In this section we compare 12 crystals that contain silicon. With PBEsol in VASP 6.6.1, we calculate their volume per atom and density, which the table lists.

```
crystal	volume per atom (Å³)	density (g/cm³)
MgIn2Si2 (P4mm)	24.9	4.142
Si2Ge9C5 (Pm)	16.4	4.869
Y4Al4SiGe3 (Amm2)	19.6	4.998
SiSb (P6/mmm)	22.1	5.634
MnGa2Si (Heusler)	15.2	6.062
ZrTi2TaSi4 (Pmm2)	15.3	6.501
ZrTi2TaSi4 (Fmmm)	15.3	6.508
CoIrRuSi6 (P3m1)	14.1	6.790
HfTi2TaSi4 (Pm)	15.1	7.790
Hf2Ni3Si4 (Cmce)	13.2	9.052
CoPt3Si4 (P2_1/m)	14.0	11.231
NiPd3Pt2SiGe2 (Pm)	14.2	12.273
```

- The highest density we find is that of NiPd3Pt2SiGe2, 12.273 g/cm³, and the lowest density is that of MgIn2Si2, 4.142 g/cm³.
- As a rule, the table shows a smaller volume per atom for crystals whose density is higher.
- The trend breaks for SiSb and Si2Ge9C5. Although the density of SiSb is higher (5.634 g/cm³, compared with 4.869 g/cm³ for Si2Ge9C5), the volume per atom of SiSb is larger (22.1 Å³, compared with 16.4 Å³).
- The mean atomic mass explains the result. It is 74.92 u for SiSb and 48.12 u for Si2Ge9C5. Density is this mass divided by the volume per atom, so the heavier atoms of SiSb make it the denser crystal even though its volume per atom is larger.